For 9 crystals that contain niobium, the table gives the minimum optical phonon frequency, maximum zone-centre phonon frequency without LO shift and formation energy as calculated with MACE-MPA-0 in MACE 0.3.16.

```
crystal,structure,min. optical phonon at Γ (cm⁻¹),"max. phonon at Γ, no LO shift (cm⁻¹)",formation energy (eV/atom)
NbPt2,I4/mmm,107.67,181,-0.6750
NbAl2Co,I-4m2,105.75,354,-0.2373
HfNbSi,Pnma,81.96,357,-0.7192
TiNbNi2Si4,P2/m,105.80,385,-0.4737
NbVSiC,R3m,133.59,520,-0.4657
TiNb4N5,I4/mmm,46.13,546,-1.1282
Ba2Sc4ZrNbO12,Pm,70.45,648,-3.2361
Na2NbAgO4,P-6m2,-93.55,762,-1.6306
NaLiNb2O6,R32,-204.01,879,-2.5738
```

The highest formation energy in the table belongs to NbAl2Co, the lowest formation energy to Ba2Sc4ZrNbO12. As a tendency, the minimum optical phonon frequency is higher in those crystals whose formation energy is higher.

The tendency does not hold for NbAl2Co and NbPt2. Although NbAl2Co has a higher formation energy (-0.2373 eV/atom, compared with -0.6750 eV/atom), its minimum optical phonon frequency is lower: 105.75 cm⁻¹ against 107.67 cm⁻¹. Averaged over the 3 crystals that contain oxygen, the formation energy is -2.4802 eV/atom. Over the remaining crystals it is -0.6165 eV/atom.

The table follows the usual convention of reporting imaginary phonon frequencies as negative values. Any such value indicates that the structure is unstable in the form considered.